Table of Poisson's ratio, transverse speed of sound and mean nearest-neighbour distance: crystals that contain tellurium

This table holds calculated Poisson's ratio, transverse speed of sound and mean nearest-neighbour distance for 8 crystals that contain tellurium. The method is PET-MAD-S 1.6, and the program is UPET 0.3.1.

| crystal | Poisson's ratio | transverse speed of sound (km/s) | mean nearest-neighbour distance (Å) |
|---|---|---|---|
| B2TeS2 (I4_1md) | 0.15 | 3.95 | 2.0126 |
| BeGeTeC (I2_12_12_1) | 0.26 | 3.15 | 2.0839 |
| Zn5TeSe2S2 (I-4m2) | 0.29 | 2.48 | 2.4247 |
| Zn4TeSe3 (Pmm2) | 0.28 | 2.29 | 2.4804 |
| MgZnTe2 (R3m) | 0.31 | 1.94 | 2.6856 |
| ZnCd2Te3 (Cm) | 0.33 | 1.66 | 2.7255 |
| PtSnTe4 (Imma) | 0.25 | 1.48 | 2.7515 |
| Sc2Sb2Te5Se (Pm) | 0.22 | 1.85 | 2.8698 |

The mean nearest-neighbour distance is largest for Sc2Sb2Te5Se, at 2.8698 Å, and smallest for B2TeS2, at 2.0126 Å. The mean nearest-neighbour distance is mostly smaller where the transverse speed of sound is higher. Against this tendency, the transverse speed of sound of Sc2Sb2Te5Se exceeds that of ZnCd2Te3 (1.85 km/s against 1.66 km/s), while its mean nearest-neighbour distance is larger: 2.8698 Å against 2.7255 Å.